Data memo: effective electron mass, volume per atom, density and band gap of crystals that contain selenium

For each of 18 crystals that contain selenium, the effective electron mass, volume per atom, density and band gap were calculated with HSE06 using the unnamed code and are given in the table below.

| crystal | structure | electron mass (mₑ) | volume per atom (Å³) | density (g/cm³) | band gap (eV) |
|---|---|---|---|---|---|
| Cu2SeC2SN2 | Pm | 0.488 | 19.181 | 3.140 | 3.3 |
| MgCu2SiSe2S2 | Fmm2 | 0.226 | 20.491 | 4.068 | 2.4 |
| CuSeCN | R3m | 0.453 | 20.506 | 3.412 | 3.1 |
| Cu2HgSiSe2S2 | Fmm2 | 0.167 | 21.136 | 5.675 | 1.4 |
| Cu2HgSiSe3S | Cm | 0.138 | 21.937 | 5.911 | 1.1 |
| ZnCu2GeSe4 | I-4 | 0.116 | 22.145 | 5.446 | 1.2 |
| ZnAlCuSe3 | Cm | 0.153 | 22.380 | 4.858 | 1.7 |
| Cu2HgSiSe4 | I-42m | 0.113 | 22.793 | 6.117 | 1.0 |
| ZnSe | zinc blende | 0.130 | 23.159 | 5.175 | 2.3 |
| ScZnCuSe3 | Cm | 0.332 | 24.229 | 4.692 | 2.2 |
| Zn3HgSe4 | Cm | 0.105 | 24.660 | 5.998 | 1.5 |
| ScZnAsSe | R3m | 0.197 | 25.984 | 4.221 | 2.3 |
| MgSe | zinc blende | 0.204 | 26.378 | 3.251 | 3.6 |
| Ga4GeSb2Se | I-42m | 0.043 | 26.520 | 5.276 | 0.6 |
| Al4GeSb2Se | I-42m | 0.169 | 26.566 | 3.930 | 1.4 |
| Mg3CdSe4 | P-43m | 0.187 | 26.996 | 3.854 | 3.0 |
| ZnCd2HgSe4 | Cm | 0.091 | 27.579 | 6.071 | 1.1 |
| ZnHg3Se4 | Cm | 0.035 | 27.784 | 7.344 | 0.3 |

Cu2SeC2SN2 has the largest effective electron mass in the table, 0.488 mₑ, and ZnHg3Se4 the smallest, 0.035 mₑ. Sorting by density shows a tendency: a higher density is usually paired with a smaller effective electron mass. ScZnCuSe3 departs from the tendency relative to Mg3CdSe4: a higher density (4.692 g/cm³ against 3.854 g/cm³) with a larger effective electron mass (0.332 mₑ against 0.187 mₑ). Some of these crystals exist only on paper, and calculations of this kind do not show which ones can be made.